UPET calculations with PET-MAD-S 1.6+D3(BJ) gave the mean nearest-neighbour distance and density of the 12 crystals that contain oxygen tabulated below. The mean atomic mass is taken from the formula, not from any calculation.

| crystal | mean atomic mass (u) | mean nearest-neighbour distance (Å) | density (g/cm³) |
|---|---|---|---|
| CdBiClO2 (P2_1/m) | 78 | 2.242 | 6.98 |
| BaTiO3 (P4mm) | 47 | 2.087 | 6.07 |
| Sc2O3 (Fdd2) | 28 | 2.055 | 4.16 |
| BaTiO3 (R3m) | 47 | 2.053 | 6.03 |
| LiTaO3 (P4/mbm) | 47 | 2.046 | 6.98 |
| Hf3SnO8 (P-4m2) | 65 | 2.044 | 9.73 |
| LaAlO3 (Imma) | 43 | 2.018 | 6.65 |
| Zn2CdO3 (Imm2) | 49 | 1.995 | 6.22 |
| GeO2 (Pbcn) | 35 | 1.863 | 6.39 |
| ZrSiGe2O8 (Cmmm) | 33 | 1.856 | 5.61 |
| AlGaO3 (R3m) | 29 | 1.845 | 4.77 |
| ZrSiO4 (I4_1/a) | 31 | 1.730 | 5.19 |

The highest density belongs to Hf3SnO8 (9.73 g/cm³), the lowest density to Sc2O3 (4.16 g/cm³). A higher mean atomic mass tends to go with a higher density. Against this, BaTiO3 (R3m) has a higher mean atomic mass than GeO2 (47 u against 35 u) but a lower density (6.03 g/cm³ against 6.39 g/cm³). Although its atoms are heavier, BaTiO3 (R3m) is the less dense of the two because they take up more room: 12.850 Å³ per atom against 9.067 Å³ for GeO2.